Density and volume per atom of crystals of two elements

Using SIESTA and RPBE, the density and volume per atom were calculated for 10 crystals of two elements. The results are tabulated below. The mean atomic mass given in the table is derived from the composition alone.

```
crystal    structure  mean atomic mass (u)  density (g/cm³)  volume per atom (Å³)
TiO2        P4_2/mnm                    27             4.03                 10.97
CdS         wurtzite                    72             4.39                 27.29
ZnS           P6_3mc                    49             3.77                 21.45
GaSb     zinc blende                    96             5.01                 31.72
AlAs     zinc blende                    51             3.48                 24.34
SrO        rock salt                    52             4.73                 18.20
MnO        rock salt                    35             5.05                 11.66
BAs        CsCl type                    43             5.28                 13.47
PbSe       rock salt                   143             7.39                 32.14
HfN        rock salt                    96            13.23                 12.08
```

Crystals with a higher mean atomic mass tend to have a larger volume per atom as well, although the trend is not without exceptions. One departure concerns HfN and AlAs. The mean atomic mass is 96 u for HfN and 51 u for AlAs, while the volume per atom is 12.08 Å³ and 24.34 Å³ respectively, so the volume per atom of HfN is smaller despite the higher mean atomic mass. For the 3 entries that contain oxygen, the volume per atom averages 13.61 Å³. The corresponding mean for the other entries is 23.21 Å³. The volumes per atom range from 10.97 Å³ for TiO2 to 32.14 Å³ for PbSe.

RPBE usually gives volumes slightly larger than measured ones, and so densities that are slightly too low.